Lattice parameter a and minimum optical phonon frequency of crystals of space group Fm-3m that contain nickel

Calculated values of lattice parameter a and minimum optical phonon frequency for 8 crystals of space group Fm-3m that contain nickel follow. All runs used PBEsol in VASP.

```
crystal,a (Å),min. optical phonon at Γ (cm⁻¹)
Cs2NiF6,8.827,63.28
AlNi3,5.596,190.24
Ni3Pd,5.707,178.74
MnNi6Pt,7.127,102.79
NiW3,6.154,113.96
Ni6Cu2C,7.155,119.57
TaNi3,5.781,153.13
Ni3Sn,5.846,165.79
```

The highest minimum optical phonon frequency belongs to AlNi3, the lowest to Cs2NiF6. Minimum optical phonon frequency and lattice parameter a mostly move in opposite directions here. Compare Ni6Cu2C and MnNi6Pt: the minimum optical phonon frequency is 119.57 cm⁻¹ against 102.79 cm⁻¹, the lattice parameter a 7.155 Å against 7.127 Å, so Ni6Cu2C combines a higher minimum optical phonon frequency with a lattice parameter a that is larger.